Comparing films that contain tantalum by work function, surface energy and mean nearest-neighbour distance

This page gives calculated work function, surface energy and mean nearest-neighbour distance for 13 films that contain tantalum. The calculations were done in GPAW at the PBEsol level.

| crystal | crystal structure | film | work function (eV) | surface energy (J/m²) | mean nearest-neighbour distance (Å) |
|---|---|---|---|---|---|
| TaNb2CN2(110) | I4mm | 6.6 Å | 3.37 | 1.7 | 2.12 |
| TiTaSi2(010) | P-6m2 | 4.4 Å | 3.58 | 2.1 | 2.55 |
| TaVC2(10-10) | R-3m | 3.5 Å | 4.03 | 3.0 | 2.03 |
| TaW2Si4Ge2(010) | Cm | 9.2 Å | 4.37 | 2.3 | 2.57 |
| Ta2NbIr(110) | Heusler | 4.5 Å | 4.42 | 2.6 | 2.63 |
| TaNb3Mo2(11-20) | P-3m1 | 4.6 Å | 4.53 | 2.7 | 2.62 |
| TaWN2(11-20) | P-6m2 | 7.2 Å | 4.58 | 2.5 | 2.11 |
| TaMoN2(10-10) | P-3m1 | 5.0 Å | 4.67 | 2.2 | 2.11 |
| TaSi3C4(11-20) | P3m1 | 4.7 Å | 4.70 | 2.5 | 1.85 |
| TaNbTe8(100) | P422 | 6.5 Å | 4.71 | 0.2 | 2.85 |
| TaNbP2(010) | Pmm2 | 8.3 Å | 4.80 | 3.1 | 2.46 |
| Ta2NbC3(10-11) | P-62m | 7.5 Å | 4.87 | 2.4 | 2.06 |
| Ta2V(001) | Fmmm | 19.9 Å | 4.88 | 2.5 | 2.63 |

We see no clear connection between the work function and the surface energy here.